## Defect formation energy and density of states near the Fermi level of silicon vacancies

The table below lists the defect formation energy and density of states near the Fermi level of 9 silicon vacancies, as calculated with PBE in VASP 6.6.1.

```
crystal     crystal structure                                               defect  defect formation energy (eV)  DOS within 0.4 eV of the Fermi level (states/eV per atom)
Si4GeSnC4                P3m1           Si vacancy (site 1 of 4), cell of 29 atoms                        -1.522                                                      0.089
BaIn4Si3               P4/mmm           Si vacancy (5-fold site), cell of 31 atoms                        -0.145                                                      0.481
Si8GeC3                    Cm           Si vacancy (site 4 of 8), cell of 35 atoms                         0.118                                                      0.155
TiNbSi4                  Amm2           Si vacancy (site 3 of 4), cell of 29 atoms                         0.439                                                      0.334
PdPt3Si4                   Pm           Si vacancy (site 2 of 4), cell of 31 atoms                         0.525                                                      0.241
CoNiSi4                  R-3m           Si vacancy (4-fold site), cell of 23 atoms                         1.868                                                      0.328
W2MoSi4Ge2                 Cm  Si vacancy (next to 5 Ge and 5 W), cell of 26 atoms                         1.893                                                      0.350
V3Co2NiSi3               P3m1          Si vacancy (next to 4 Co), cell of 35 atoms                         3.027                                                      0.625
GdPdRuSi2               I-4m2                         Si vacancy, cell of 24 atoms                         3.035                                                      0.602
```

Crystals with a higher density of states near the Fermi level mostly have a higher defect formation energy as well. An exception is found in the Si vacancy in BaIn4Si3 and the Si vacancy in PdPt3Si4: the Si vacancy in BaIn4Si3 has the higher density of states near the Fermi level of the two (0.481 states/eV per atom against 0.241 states/eV per atom), yet its defect formation energy is lower than that of the Si vacancy in PdPt3Si4 (-0.145 eV against 0.525 eV). The mean density of states near the Fermi level is 0.198 states/eV per atom among the 3 crystals that contain germanium and 0.435 states/eV per atom among those that do not. All defects were treated as neutral. Their energies are given for atoms exchanged with the pure elements.